Calculated refractive index and Debye temperature for crystals that contain tantalum

The table lists refractive index and Debye temperature for 16 crystals that contain tantalum. All values were calculated with PBEsol in the unnamed plane-wave code.

| crystal | structure | long-wavelength refractive index | elastic Debye temperature (K) |
|---|---|---|---|
| Ta2Zn3CdN6 | C2 | 2.99 | 309 |
| TaV3O10 | P1 | 2.75 | 521 |
| TaCu3SeS3 | R3m | 2.60 | 269 |
| Ta3VO10 | P1 | 2.54 | 435 |
| LiTa2AgO6 | R3 | 2.42 | 420 |
| Li2TaNbO6 | R-3 | 2.42 | 609 |
| TaNbV2O10 | Pm | 2.38 | 442 |
| Rb2KTaNb2O9 | P3m1 | 2.34 | 343 |
| TaBO4 | I4_1/amd | 2.27 | 726 |
| TaInO4 | P2/c | 2.23 | 427 |
| LuTa2InO8 | P2 | 2.20 | 389 |
| YTaO4 | Cmc2_1 | 2.20 | 445 |
| LuTaO4 | Cmc2_1 | 2.20 | 379 |
| K2TaSbO6 | Fm-3m | 2.14 | 627 |
| Ca2LaTaO6 | C2/m | 2.12 | 413 |
| MgTa2O6 | C2/m | 2.04 | 373 |

The Debye temperature and the refractive index show no clear relation in this table. A mean refractive index of 2.56 holds for the 3 crystals that contain vanadium. The remaining ones average 2.32.